Maximum shift of a host atom and outward shift of the neighbours for a set of lutetium vacancies

Calculations with PBE in the unnamed code gave the maximum shift of a host atom and outward shift of the neighbours of the 7 lutetium vacancies in this table.

```
crystal	crystal structure	defect	max. shift of a host atom (Å)	mean outward shift of neighbours (Å)
LuYAl2O6	Imm2	Lu vacancy, cell of 39 atoms	0.178	0.177
LuRu2Si2	I4/mmm	Lu vacancy, cell of 24 atoms	0.023	0.002
LuCu5	F-43m	Lu vacancy, cell of 23 atoms	0.035	-0.034
LuYSe2F2	R-3m	Lu vacancy, cell of 23 atoms	0.068	0.050
Lu2TaNbO8	P2	Lu vacancy (site 1 of 2), cell of 23 atoms	0.315	0.171
RbLuSO	R3m	Lu vacancy, cell of 27 atoms	0.595	0.590
LuVO4	I4_1/amd	Lu vacancy, cell of 35 atoms	0.165	0.099
```

Of these, the Lu vacancy in RbLuSO has the largest outward shift of the neighbours (0.590 Å) and the Lu vacancy in LuCu5 the smallest outward shift of the neighbours (−0.034 Å). Crystals with a larger outward shift of the neighbours mostly have a larger maximum shift of a host atom. The tendency does not hold for the Lu vacancy in LuYAl2O6 against the Lu vacancy in Lu2TaNbO8. With an outward shift of the neighbours of 0.177 Å against 0.171 Å, the Lu vacancy in LuYAl2O6 still has a maximum shift of a host atom of 0.178 Å, which is smaller than the 0.315 Å of the Lu vacancy in Lu2TaNbO8. Those that contain oxygen, 4 in all, average 0.259 Å in outward shift of the neighbours. The remaining crystals average 0.006 Å.